Shear modulus, elastic constant C44 and volume per atom of crystals of space group R3m

For 8 crystals of space group R3m I computed the shear modulus, elastic constant C44 and volume per atom using PET-OMat-S as implemented in UPET. The values are collected below.

```json
[
  {"crystal": "Zr2Ti2VN5", "shear modulus (GPa)": 138.9, "C44 (GPa)": 166.2, "volume per atom (Å³)": 10.458},
  {"crystal": "Ta3NbCo8", "shear modulus (GPa)": 115.1, "C44 (GPa)": 107.8, "volume per atom (Å³)": 12.632},
  {"crystal": "AlGa2BAs4", "shear modulus (GPa)": 42.6, "C44 (GPa)": 38.7, "volume per atom (Å³)": 21.224},
  {"crystal": "ZnAl4As4Se", "shear modulus (GPa)": 37.6, "C44 (GPa)": 33.3, "volume per atom (Å³)": 23.584},
  {"crystal": "GdYPt2Pb2", "shear modulus (GPa)": 14.3, "C44 (GPa)": 18.3, "volume per atom (Å³)": 25.924},
  {"crystal": "MgCdCu2O4", "shear modulus (GPa)": 24.7, "C44 (GPa)": 16.6, "volume per atom (Å³)": 12.960},
  {"crystal": "MgZn3Cd3Se7", "shear modulus (GPa)": 19.3, "C44 (GPa)": 16.5, "volume per atom (Å³)": 26.732},
  {"crystal": "Cd7Te5Se2", "shear modulus (GPa)": 13.8, "C44 (GPa)": 11.9, "volume per atom (Å³)": 34.454}
]
```

Of all entries, Cd7Te5Se2 comes out with the largest volume per atom (34.454 Å³), while Zr2Ti2VN5 has the smallest (10.458 Å³). Where the volume per atom is larger, the shear modulus tends to be lower, with some exceptions. An exception I find is AlGa2BAs4, whose volume per atom (21.224 Å³) is larger than that of MgCdCu2O4 (12.960 Å³) while its shear modulus (42.6 GPa) is higher than that of MgCdCu2O4 (24.7 GPa). Averaged over the 3 crystals that contain selenium, the volume per atom is 28.257 Å³. For the rest it is 16.640 Å³.